### Calculated values of minimum direct gap and effective electron mass for crystals that contain oxygen

The following table reports calculated minimum direct gap and effective electron mass for 7 crystals that contain oxygen, obtained with r2SCAN+SOC in the unnamed plane-wave code. Structural relaxation had been carried out separately with r2SCAN before the properties were computed. The mean atomic mass is determined by the composition and is therefore not an outcome of the calculations.

```
crystal        structure  minimum direct gap (eV)  mean atomic mass (u)  electron mass (mₑ)
Al2O3             Pna2_1                     5.99                  20.4                0.39
Ga2O3             Pna2_1                     3.16                  37.5                0.26
Sr3Ti2O7          I4/mmm                     2.61                  39.2                0.64
Sr6Li2SbAsO12        R-3                     4.12                  42.2                0.45
La2Ti2O7          Cmc2_1                     3.40                  44.1                1.56
Sr3Sn2O7          I4/mmm                     3.44                  51.0                0.34
Sr3Hf2O7          I4/mmm                     4.34                  61.0                0.52
```

The minimum direct gap does not follow the effective electron mass in any clear way across the table. With a minimum direct gap of 5.99 eV, Al2O3 stands at the upper end of the range, while Sr3Ti2O7, at 2.61 eV, marks the lower end.